Calculations with r2SCAN in VASP 6.6.1 supplied the band gap and volume per atom shown for the 8 crystals of space group Cc in this table. No calculation lies behind the mean atomic mass, which is determined by the composition given in the formula.

| crystal | mean atomic mass (u) | band gap (eV) | volume per atom (Å³) |
|---|---|---|---|
| GeO2 | 34.88 | 4.194 | 16.2 |
| YNbZn2O6 | 40.86 | 3.503 | 13.0 |
| SnO2 | 50.24 | 2.779 | 22.3 |
| MgZn2S3 | 41.87 | 3.134 | 20.5 |
| InCuSeS | 72.35 | 0.261 | 22.8 |
| RuWN2 | 78.23 | 0.000 | 10.6 |
| SiO2 | 20.03 | 6.338 | 15.1 |
| Zr2N2O | 45.29 | 2.414 | 12.9 |

As a rule, though with exceptions, a crystal whose band gap is larger has a lower mean atomic mass. Not every pair follows it, however. For SnO2 the band gap is 2.779 eV and for Zr2N2O it is 2.414 eV, so SnO2 has the larger band gap, but its mean atomic mass of 50.24 u is higher than the 45.29 u found for Zr2N2O. The 5 crystals that contain oxygen have a mean band gap of 3.846 eV, while the remaining ones average 1.132 eV.